# On the Poisson's ratio, elastic constant C44 and elastic constant C33 of crystals that contain gallium

Listed below are the Poisson's ratio, elastic constant C44 and elastic constant C33 of 17 crystals that contain gallium, each of them calculated at the PET-OMAD-S level with UPET.

| crystal | Poisson's ratio | C44 (GPa) | C33 (GPa) |
|---|---|---|---|
| GaMoAs (I4mm) | 0.19 | 122.4 | 303.30 |
| Zr2Al3Ga3 (I-4m2) | 0.21 | 71.7 | 177.04 |
| ScAlGaN3 (P3m1) | 0.24 | 120.9 | 490.23 |
| GaP (wurtzite) | 0.26 | 37.1 | 165.23 |
| CaGaSnH (P3m1) | 0.26 | 27.5 | 50.31 |
| Al2GaAs3 (I-4m2) | 0.27 | 48.2 | 98.20 |
| GaAlP2 (P-4m2) | 0.27 | 56.9 | 120.15 |
| Ga4Bi2SbP (I-42m) | 0.29 | 32.1 | 70.79 |
| AlGaIn2As4 (P3m1) | 0.29 | 24.7 | 119.36 |
| GaIn5Sb6 (P3m1) | 0.30 | 16.8 | 84.75 |
| Ti3Ga (P6_3/mmc) | 0.30 | 73.4 | 213.30 |
| ScAl2GaN4 (P3m1) | 0.31 | 60.4 | 289.95 |
| AlGaS3 (R3c) | 0.31 | 32.7 | 160.15 |
| GaCuTe2 (I-42d) | 0.32 | 30.9 | 71.26 |
| GaIn2N3 (P3m1) | 0.32 | 49.7 | 279.78 |
| Ga2In4As3N3 (P3m1) | 0.36 | 23.1 | 164.74 |
| GaAuBi2 (P4/mmm) | 0.44 | 12.9 | 75.40 |

The highest elastic constant C33 in the table is found for ScAlGaN3, namely 490.23 GPa, and the lowest for CaGaSnH, namely 50.31 GPa. Looking across the table, the elastic constant C44 is mostly higher where the elastic constant C33 is higher, even if this does not hold for every pair of crystals. Ga2In4As3N3 runs against this tendency: its elastic constant C33 of 164.74 GPa is higher than that of Al2GaAs3 (98.20 GPa), yet its elastic constant C44, 23.1 GPa, is lower than the 48.2 GPa found for Al2GaAs3. Another case runs against the trend. Although the elastic constant C33 of GaP is higher than that of GaAlP2 (165.23 GPa versus 120.15 GPa), the elastic constant C44 of GaP is lower, at 37.1 GPa compared with 56.9 GPa. The 4 crystals that contain nitrogen have a mean elastic constant C33 of 306.18 GPa, while the remaining ones have a mean of 131.48 GPa.